**Computed band gap, electron affinity and ionisation energy for films that contain oxygen**

We report here the band gap, electron affinity and ionisation energy of 6 films that contain oxygen, each calculated with PBE+U in VASP. Prior to these calculations, all structures were relaxed with PBEsol.

| crystal | crystal structure | film | band gap (eV) | electron affinity (eV) | ionisation energy (eV) |
|---|---|---|---|---|---|
| Mg2ZnO3(11-20) | P-3m1 | 9.0 Å | 1.66 | 3.21 | 4.9 |
| TiO2(001) | P4_2/mnm | 5.9 Å | 3.06 | 3.70 | 6.8 |
| ZnO(10-10) | wurtzite | 5.6 Å | 1.84 | 4.42 | 6.3 |
| ZnCdO2(100) | Pmn2_1 | 10.2 Å | 1.00 | 4.98 | 6.0 |
| V2O5(010) | Pmmn | 17.5 Å | 1.51 | 5.06 | 6.6 |
| ZnSnO3(001) | C2/m | 5.9 Å | 2.04 | 5.54 | 7.6 |

A higher ionisation energy is, for most entries, accompanied by a larger band gap. Exceptions do occur. ZnCdO2(100) has a higher ionisation energy than Mg2ZnO3(11-20) (6.0 eV against 4.9 eV), yet its band gap is smaller (1.00 eV against 1.66 eV). Of all entries, TiO2(001) has the largest band gap (3.06 eV) and ZnCdO2(100) the smallest (1.00 eV).